Listed are 12 crystals that contain zinc together with their shear modulus and density. The values were calculated in LAMMPS with Stillinger-Weber.

```
crystal         structure  shear modulus (GPa)  density (g/cm³)
ZnHg3Te2Se2            Pm                   17            7.657
ZnHg5Te3Se3            Cm                   18            7.813
Zn2Hg4Te3Se2S          Pm                   18            7.370
Zn2HgTe3             P3m1                   18            6.579
Zn2CdHgTe4            R3m                   19            6.398
ZnCd2Hg3Te3Se3         Cm                   21            7.011
Zn4CdTe4Se           Imm2                   23            5.669
ZnHg3Se2S2           P3m1                   24            7.345
Zn3CdTe3S              Pm                   25            5.489
ZnCd3Te2Se2          Cmm2                   25            5.773
Zn5CdTe3Se3          P31m                   30            5.556
Zn3CdSe4            P-43m                   31            5.423
```

The shear modulus ranges from 17 GPa for ZnHg3Te2Se2 to 31 GPa for Zn3CdSe4. The density and the shear modulus tend to move in opposite directions: where the density is higher, the shear modulus is mostly lower.

An exception is ZnHg3Se2S2 compared with Zn2CdHgTe4: its density is higher, 7.345 g/cm³ against 6.398 g/cm³, yet its shear modulus, 24 GPa, is higher than the 19 GPa of Zn2CdHgTe4. Although the density of Zn2Hg4Te3Se2S (7.370 g/cm³) is close to that of ZnHg3Se2S2 (7.345 g/cm³), their shear modulus values, 18 GPa and 24 GPa, are distinctly different. For the subset of 7 crystals that contain mercury, the average shear modulus amounts to 19 GPa, whereas the other crystals give an average of 27 GPa.